### Results for crystals of space group Pm-3n, formation energy, density and volume per atom

I calculated the formation energy, density and volume per atom of 7 crystals of space group Pm-3n with AM05 in VASP. The results are in the table. The mean atomic masses are taken from the formulas and were not calculated.

```
crystal  formation energy (eV/atom)  mean atomic mass (u)  density (g/cm³)  volume per atom (Å³)
Nb3Bi                       -0.0447                121.92           10.886                 18.60
TaMo3                        0.0806                117.20           12.103                 16.08
Nb3Sb                       -0.3603                100.12            9.314                 17.85
Nb3Sn                       -0.2298                 99.36            9.014                 18.30
NbMo3                        0.1382                 95.19            9.804                 16.12
TiMo3                        0.0067                 83.93            9.025                 15.44
V3Sn                        -0.1159                 67.88            7.655                 14.73
```

Nb3Bi has the largest volume per atom in the table (18.60 Å³). The smallest volume per atom belongs to V3Sn (14.73 Å³). On the whole, the mean atomic mass is higher where the volume per atom is larger.

An exception is Nb3Sn: its volume per atom is larger than that of TaMo3 (18.30 Å³ against 16.08 Å³), yet its mean atomic mass is lower (99.36 u against 117.20 u). For the 4 crystals that contain niobium, the volume per atom averages 17.72 Å³. The remaining crystals average 15.42 Å³.